For each of 18 point defects in crystals that contain oxygen, the maximum atomic spin moment and gap between filled and empty levels were calculated with HSE06 using VASP and are given in the table below. Structural relaxation was done separately, with r2SCAN, prior to these calculations.

```
crystal     crystal structure                                      defect  max. spin moment of an atom (μB)  gap between filled and empty levels (eV)
LaYO3                    P3m1                 Y vacancy, cell of 29 atoms                              0.67                                      1.47
Sn2SeO3                  R-3m                   P-doped, cell of 24 atoms                              0.34                                      1.13
MnSe2O6                P2_1/c                                    12.5% Sb                              2.97                                      1.79
Sn2O3                       –           Bi-doped, sheet, cell of 30 atoms                              0.23                                      0.42
InAgO2                   R-3m                  Zn-doped, cell of 28 atoms                              0.10                                      0.00
Ta2O5                    C2/c                  Mn-doped, cell of 28 atoms                              2.58                                      1.86
Sc3Al3WO12                 R3                Al vacancy, cell of 37 atoms                              0.69                                      2.99
CaMoO4                 I4_1/a                  Na-doped, cell of 48 atoms                              0.10                                      0.00
GeO2                     Pbcn                  In-doped, cell of 24 atoms                              0.27                                      0.35
In2Ge2O7                Fd-3m                   B-doped, cell of 44 atoms                              0.53                                      0.89
HfNb3O6                   R-3                  Ta-doped, cell of 40 atoms                              0.09                                      0.49
Sr3V2O8                  R-3m                  Lu-doped, cell of 26 atoms                              0.96                                      0.00
LuScAl2O6               P-3m1                   F-doped, cell of 30 atoms                              0.19                                      0.00
SrCaO2                   R-3m                  As-doped, cell of 28 atoms                              0.37                                      1.07
ScAl2InO6                  R3  Al vacancy (site 2 of 2), cell of 39 atoms                              0.57                                      1.10
Al2O3                    R-3c                  Ni-doped, cell of 70 atoms                              0.96                                      1.62
WO3                    P6/mmm                                    16.7% Pt                              0.63                                      0.00
ZrHfSi2O8                  Cm                                       25% V                              0.98                                      3.31
```

Most crystals with a larger maximum atomic spin moment also show a larger gap between filled and empty levels. One exception is Lu-doped Sr3V2O8 against P-doped Sn2SeO3: Lu-doped Sr3V2O8 has the larger maximum atomic spin moment (0.96 μB against 0.34 μB), yet its gap between filled and empty levels is smaller (0.00 eV against 1.13 eV).